Calculated basal-plane phonon-limited electron mobility at 300 K, phonon-limited hole mobility at 300 K and volume per atom of crystals of space group P6_3/mmc

We calculate basal-plane phonon-limited electron mobility at 300 K, phonon-limited hole mobility at 300 K and volume per atom for 6 crystals of space group P6_3/mmc with r2SCAN, using VASP, and list them below. For the mobility, the bands were fitted to HSE06 in VASP, and the electron–phonon couplings come from a GGA in Quantum ESPRESSO.

```
crystal  basal-plane phonon-limited electron mobility at 300 K (cm²/(V s))  hole mobility at 300 K (cm²/(V s))  volume per atom (Å³)
YN                                                                     119                              134.28                 17.15
ScN                                                                    196                              344.31                 13.50
CaMoN2                                                                 246                              812.90                 11.30
ZnMoN2                                                                  84                               68.79                  9.82
MgMoN2                                                                 236                              516.75                  9.65
C                                                                    16978                             6682.19                  5.67
```

Sorting by phonon-limited hole mobility at 300 K gives exactly the same order as sorting by basal-plane phonon-limited electron mobility at 300 K. Of all entries, C has the highest phonon-limited hole mobility at 300 K, 6682.19 cm²/(V s), and ZnMoN2 the lowest, 68.79 cm²/(V s).